**Results for films with (110) faces: electron affinity, ionisation energy, mean nearest-neighbour distance and minimum direct gap**

I computed the electron affinity, ionisation energy, mean nearest-neighbour distance and minimum direct gap of 15 films with (110) faces at the PBEsol level with the unnamed code, and the table below summarizes the values.

| crystal | crystal structure | film | electron affinity (eV) | ionisation energy (eV) | mean nearest-neighbour distance (Å) | minimum direct gap (eV) |
|---|---|---|---|---|---|---|
| MgHgTe2(110) | I-42d | 6.8 Å | 3.8 | 5.308 | 2.753 | 1.522 |
| MgPbSe2(110) | – | 9 Å, Mg at the surface | 3.7 | 4.830 | 2.684 | 1.657 |
| Pb2SeS(110) | P2/m | 3.7 Å | 3.8 | 4.209 | 2.673 | 0.441 |
| AlSb(110) | zinc blende | 13.1 Å | 4.3 | 4.857 | 2.654 | 1.156 |
| SnSeS(110) | Imma | 13.3 Å | 5.4 | 5.821 | 2.577 | 0.425 |
| InCuSe2(110) | I-42d | 4.1 Å | 4.0 | 5.309 | 2.418 | 1.276 |
| InAgS2(110) | Pna2_1 | 10.6 Å | 5.0 | 5.867 | 2.409 | 0.823 |
| GaP(110) | zinc blende | 13.5 Å | 4.5 | 5.305 | 2.339 | 1.614 |
| Ca3CdO4(110) | P4/mmm | 7.1 Å | 2.3 | 4.208 | 2.330 | 2.203 |
| AgGaS2(110) | I-42d | 18.0 Å | 4.5 | 5.866 | 2.318 | 1.352 |
| Ba3ZnN2O(110) | P4/mmm | 5.7 Å | 1.4 | 2.136 | 2.218 | 0.707 |
| Hf2SO3(110) | – | 11 Å, S at the surface | 3.9 | 4.146 | 2.118 | 0.319 |
| Mg2SbN3(110) | Cmc2_1 | 5.1 Å | 4.4 | 5.256 | 1.972 | 0.830 |
| Sr2HfSiO6(110) | Fm-3m | 8.2 Å | 3.9 | 5.193 | 1.950 | 1.300 |
| GeO2(110) | rutile | 9.4 Å | 6.3 | 7.661 | 1.851 | 1.365 |

For these crystals, knowing the electron affinity says little about the minimum direct gap. Ca3CdO4(110) has the largest minimum direct gap in the table, at 2.203 eV, while the smallest minimum direct gap, 0.319 eV, belongs to Hf2SO3(110).